Mean nearest-neighbour distance and formation energy for a set of crystals of space group Imm2

Each row is one of 12 crystals of space group Imm2. The columns give the mean nearest-neighbour distance and formation energy. These were calculated in UPET with PET-OMat-S.

\begin{tabular}{lrr}
\hline
crystal & mean nearest-neighbour distance (Å) & formation energy (eV/atom) \\
\hline
V4Fe4N & 2.0438 & -0.197 \\
In2AuSb3 & 2.7531 & -0.001 \\
CoIrRuSi6 & 2.3333 & -0.428 \\
TiNbMoN3 & 2.1167 & -0.983 \\
SiGe4Sn & 2.5127 & 0.058 \\
CoCuRu & 2.5350 & 0.251 \\
SiGeC & 2.0525 & 0.393 \\
ZrTi2TaVN5 & 2.1418 & -1.449 \\
CoCu3Ag & 2.5444 & 0.201 \\
Al3SbAs2 & 2.5155 & -0.352 \\
AlIn4As4P & 2.5723 & -0.278 \\
MnZnCdSe3 & 2.5474 & -0.575 \\
\hline
\end{tabular}

No clear tendency connects the mean nearest-neighbour distance with the formation energy in these crystals. The largest value of the formation energy is 0.393 eV/atom, for SiGeC. The smallest is -1.449 eV/atom, for ZrTi2TaVN5. Compare CoCu3Ag (mean nearest-neighbour distance 2.5444 Å) with MnZnCdSe3 (mean nearest-neighbour distance 2.5474 Å). The mean nearest-neighbour distance is nearly the same. The formation energy is not: 0.201 eV/atom against -0.575 eV/atom.